## Films that contain titanium: density of states near the Fermi level and work function

The table lists the density of states near the Fermi level and work function of 9 films that contain titanium. All values were calculated with PBE in VASP 6.6.1. Before these calculations, the structures were relaxed with another method. That method was PBEsol.

```
crystal        crystal structure                    film  DOS within 0.2 eV of the Fermi level (states/eV per atom)  work function (eV)
Ti2Ga(11-20)            P6_3/mmc                   9.0 Å                                                       1.36                 4.3
TiAg(110)                 P4/nmm                   8.1 Å                                                       1.15                 4.0
Ti3Au2Pt(110)                  –  7 Å, Pt at the surface                                                       1.11                 4.1
Ti2SiGe(100)                C2/m                   8.7 Å                                                       0.76                 3.7
TiAl2Ag(110)              P4/mmm                   8.1 Å                                                       0.68                 4.3
TiGe2(100)                  Fddd                   3.8 Å                                                       0.67                 4.0
ZrTiSi2(010)              Pmn2_1                  20.1 Å                                                       0.48                 2.6
HfTiNbN3(010)               Imm2                   8.7 Å                                                       0.44                 2.6
TiN(001)               rock salt                  18.9 Å                                                       0.40                 2.9
```

Crystals with a higher density of states near the Fermi level mostly have a larger work function as well. Compare TiAg(110) with TiAl2Ag(110). The density of states near the Fermi level is higher for TiAg(110) (1.15 states/eV per atom against 0.68 states/eV per atom). The work function is smaller for TiAg(110) (4.0 eV against 4.3 eV). This runs against the tendency.